A table of crystals of space group Pm with their densities of states near the Fermi level

For 10 crystals of space group Pm, the table gives the densities of states near the Fermi level. These are calculated values, obtained with optB88-vdW in VASP. We did not relax the structures with the same method: that step had already been done with PBE. Note the difference in origin: the mean atomic mass follows from the formula, while the other values were calculated.

| crystal | DOS within 0.2 eV of the Fermi level (states/eV per atom) | mean atomic mass (u) |
|---|---|---|
| TaCo3Ir3Mo | 0.76 | 128.79 |
| Pt3IrSi3Ge | 0.26 | 116.79 |
| TiCo3Ir3Mo | 0.74 | 112.16 |
| PdPt3Si3Ge | 0.27 | 106.07 |
| NiPdPt2Ge4 | 0.31 | 105.72 |
| CoPt3Si3Ge | 0.31 | 100.13 |
| NiPt3Si3Ge | 0.31 | 100.10 |
| Ni3Cu3Sn2 | 0.51 | 75.52 |
| CoNi2PtSi4 | 0.28 | 60.47 |
| Fe3NiB4 | 0.59 | 33.68 |

The density of states near the Fermi level ranges from 0.26 states/eV per atom for Pt3IrSi3Ge up to 0.76 states/eV per atom for TaCo3Ir3Mo. The mean atomic mass and the density of states near the Fermi level do not appear to be related in any clear way here. Averaged over the 6 crystals that contain platinum, the density of states near the Fermi level is 0.29 states/eV per atom, compared with 0.65 states/eV per atom for the remaining crystals.